**A look at band gaps in crystals of space group R3**

None of the values below were measured. The band gaps of these 10 crystals of space group R3 were calculated with PBEsol in CP2K. These values rest on structures that had already been relaxed with a different method, PBE. The mean atomic mass is not a result of the calculations. It follows directly from the chemical formula.

\begin{tabular}{lrr}
\hline
crystal & band gap (eV) & mean atomic mass (u) \\
\hline
Mg2HfSiO6 & 4.75 & 35 \\
Na3TaH6O7 & 4.12 & 22 \\
MgTi2CdO6 & 3.12 & 33 \\
Li2TiMoO6 & 2.63 & 25 \\
Sc2AlBiO6 & 2.51 & 42 \\
LiTaNbAgO6 & 2.12 & 48 \\
LaRuBi2O6 & 0.00 & 75 \\
ScTi2BiO6 & 0.00 & 45 \\
LaTiBi2O6 & 0.00 & 70 \\
Ta3ZnMo3Ge & 0.00 & 121 \\
\hline
\end{tabular}

Where the mean atomic mass is higher, the band gap is mostly smaller. Not every pair fits. With a mean atomic mass of 35 u, Mg2HfSiO6 is ahead of Li2TiMoO6 at 25 u, but its band gap of 4.75 eV is larger than the 2.63 eV of Li2TiMoO6. On average, the band gap comes to 0.63 eV for the 4 crystals that contain bismuth, and to 2.79 eV for the rest. Calculations with PBEsol generally underestimate band gaps compared with measurement.